**Calculated elastic constant C12, Young's modulus and elastic constant C13 for crystals that contain rhodium**

I ran PET-MAD-S 1.6 calculations in UPET 0.3.1 for 11 crystals that contain rhodium, and the table gives the resulting elastic constant C12, Young's modulus and elastic constant C13. The calculations did not establish that every crystal here can be made. Several are known only on paper.

```
crystal,C12 (GPa),Young's modulus (GPa),C13 (GPa)
Al4CuRh (I422),133,52.16,82.94
CuAgRhIr (P3m1),124,208.10,94.12
TiAlRhRu (P4mm),120,259.74,86.95
HfRhSi (P-62m),102,252.97,130.10
Zr2Rh2BiSb (R3m),100,141.32,100.54
TiTaAlRh (P4mm),95,158.32,127.14
RhW (P4/mmm),84,312.34,204.36
Al2CuRh (P3m1),75,152.07,80.16
Li2Ga4PtRh (R-3m),73,71.55,48.35
Rb2LiRhF6 (P-3m1),20,29.72,10.90
Rb2LiRhBr6 (P-3m1),9,13.55,3.38
```

Of all the crystals in the table, RhW came out with the highest elastic constant C13, 204.36 GPa, while Rb2LiRhBr6 came out with the lowest elastic constant C13, 3.38 GPa. There was a general tendency for a higher elastic constant C13 to go with a higher Young's modulus. One exception was TiTaAlRh: its elastic constant C13 was higher than that of TiAlRhRu (127.14 GPa against 86.95 GPa), yet its Young's modulus was lower (158.32 GPa against 259.74 GPa). Taking only the 3 crystals that contain lithium, I got a mean elastic constant C13 of 20.88 GPa. The others gave a mean of 113.29 GPa.